Table of density of states near the Fermi level and heat capacity at 300 K for crystals that contain niobium

This table covers density of states near the Fermi level and heat capacity at 300 K for 11 crystals that contain niobium. The numbers come from calculations. They were run in VASP with PBEsol.

```
crystal     structure  DOS within 0.2 eV of the Fermi level (states/eV per atom)  isobaric heat capacity at 300 K (J/(K·mol of atoms))
Ba2TiNbO6       Fm-3m                                                        0.2                                                    21
Nb2BAs       P6_3/mmc                                                        0.3                                                    21
NbB2           P6/mmm                                                        0.3                                                    16
NbSi2          P6_422                                                        0.4                                                    22
NbWMo2        Heusler                                                        0.5                                                    24
NbAl         I4_1/amd                                                        0.5                                                    23
NbRh3      Cu3Au type                                                        0.6                                                    24
Nb3Sb           Pm-3n                                                        0.6                                                    24
TaNbNi2        P4/mmm                                                        1.0                                                    25
TiNbRu2       Heusler                                                        1.0                                                    24
TiTaNb2       Heusler                                                        1.8                                                    26
```

TiTaNb2 has the highest heat capacity at 300 K in the table, at 26 J/(K·mol of atoms). NbB2 has the lowest, at 16 J/(K·mol of atoms). A higher heat capacity at 300 K mostly goes with a higher density of states near the Fermi level. The link is not strict. An exception is Ba2TiNbO6 compared with NbB2. Its heat capacity at 300 K is higher: 21 J/(K·mol of atoms) versus 16 J/(K·mol of atoms). Its density of states near the Fermi level is lower: 0.2 states/eV per atom versus 0.3 states/eV per atom.